## A table of defect formation energy and outward shift of the neighbours for point defects in crystals that contain gallium

What the table holds is the defect formation energy and outward shift of the neighbours of 16 point defects in crystals that contain gallium, and every value comes from a PET-OMat-S calculation run in UPET 0.3.1.

```
crystal      crystal structure                                             defect  defect formation energy (eV)  mean outward shift of neighbours (Å)
Ga3AlAs4                   R3m                       Al vacancy, cell of 31 atoms                          3.37                                 -0.13
AlGaIn2O6                   R3                Ga-on-Al antisite, cell of 40 atoms                          2.89                                  0.06
AlGa4InN6                   Cm         Ga vacancy (site 3 of 4), cell of 35 atoms                          7.06                                  0.24
Ga2In3Sb2P3                R3m  In-on-Ga antisite (site 1 of 2), cell of 30 atoms                         -0.01                                  0.13
Al3Ga3SbAs5               P3m1         As vacancy (site 2 of 5), cell of 47 atoms                          3.73                                 -0.16
ScGaInAs3                 P3m1                       Sc vacancy, cell of 23 atoms                          3.26                                  0.19
Al2GaSb3                  P3m1         Al vacancy (site 2 of 2), cell of 23 atoms                          2.27                                 -0.17
Ga3In2Sb5                  R3m         In vacancy (site 1 of 2), cell of 29 atoms                          1.81                                 -0.42
GaAlP2                   P-4m2         Ga vacancy (site 2 of 2), cell of 23 atoms                          4.35                                 -0.08
Ga2InAs3                  P3m1  In-on-Ga antisite (site 2 of 2), cell of 24 atoms                          0.22                                  0.12
GaAlN2                    P3m1         Al vacancy (site 1 of 3), cell of 47 atoms                          8.45                                  0.22
Sr2AlGa3Au4              P-4m2  Ga-on-Au antisite (site 1 of 3), cell of 30 atoms                          0.25                                  0.00
Al2Ga3P5                   R3m         Al vacancy (site 2 of 2), cell of 29 atoms                          4.83                                 -0.09
GaInP2                    P3m1                Ga-on-In antisite, cell of 36 atoms                         -0.45                                 -0.14
AlGaSbAs                  P3m1                Al-on-As antisite, cell of 36 atoms                          2.02                                  0.01
Ga3Sb2As                  P3m1  Ga-on-Sb antisite (site 1 of 2), cell of 24 atoms                          1.02                                 -0.14
```

If we look down the outward shift of the neighbours column, the Ga vacancy in AlGa4InN6 has the largest outward shift of the neighbours, 0.24 Å, while the In vacancy in Ga3In2Sb5 has the smallest outward shift of the neighbours, -0.42 Å. There is no obvious connection in this table between the defect formation energy of a crystal and its outward shift of the neighbours. Split the table into the 6 crystals that contain antimony and the others, and the mean outward shift of the neighbours is -0.12 Å for the first group and 0.04 Å for the second. Energies of the defects are for atoms exchanged with the pure elements, and the defects are neutral.